**Crystals that contain nitrogen, calculated band gaps**

The table lists the band gaps of 10 crystals that contain nitrogen, as calculated with r2SCAN in the unnamed plane-wave code. The mean atomic mass is derived from the formula of each crystal rather than calculated.

| crystal | structure | band gap (eV) | mean atomic mass (u) |
|---|---|---|---|
| GaAl3N4 | P-4m2 | 3.8 | 26 |
| Mg3MoN4 | Pmn2_1 | 3.5 | 28 |
| Ge3N4 | P6_3/m | 2.7 | 39 |
| Li3N | P6/mmm | 1.5 | 9 |
| BN | rock salt | 1.4 | 12 |
| Cu3N | ReO3 type | 0.2 | 51 |
| LaN | rock salt | 0.2 | 76 |
| Ta2N | CdI2 type | 0.0 | 125 |
| SrTaN2 | P6_3/mmc | 0.0 | 74 |
| Hf2N | rutile | 0.0 | 124 |

When the crystals are compared by mean atomic mass, those with the higher values are mostly found to have a smaller band gap. An exception is found for GaAl3N4 and Li3N: the mean atomic mass of GaAl3N4 is higher (26 u against 9 u), yet its band gap is larger (3.8 eV against 1.5 eV).